We look at the mean nearest-neighbour distance and surface energy of 11 films that contain nitrogen. The numbers are calculated, not measured. The method is LDA, and the program is CP2K 2026.2.

```
crystal        crystal structure   film  mean nearest-neighbour distance (Å)  surface energy (J/m²)
YSc2N3(010)                 Immm  6.9 Å                                2.218                  1.391
Ge3N4(0001)               P6_3/m  4.6 Å                                1.756                  2.525
ZrAlMoN3(110)               I4mm  8.6 Å                                2.018                  1.404
ZrN(001)               rock salt  6.8 Å                                2.202                  1.821
InN(001)               rock salt  4.7 Å                                2.280                  1.024
Ca2IN(11-20)                R-3m  5.6 Å                                2.501                  0.858
B3AsN2(100)                 Imm2  5.7 Å                                1.518                  0.160
Sc2InN3(010)                Immm  6.8 Å                                2.199                  1.273
AlB2N3(010)                   Cm  7.9 Å                                1.516                  1.687
TiN(110)               rock salt  5.9 Å                                1.986                  3.374
AlGaPN(11-20)                R3m  5.3 Å                                1.961                  0.974
```

Compare the surface energy with the mean nearest-neighbour distance. No clear pattern connects the two in this table. The surface energy is highest for TiN(110) (3.374 J/m²). It is lowest for B3AsN2(100) (0.160 J/m²).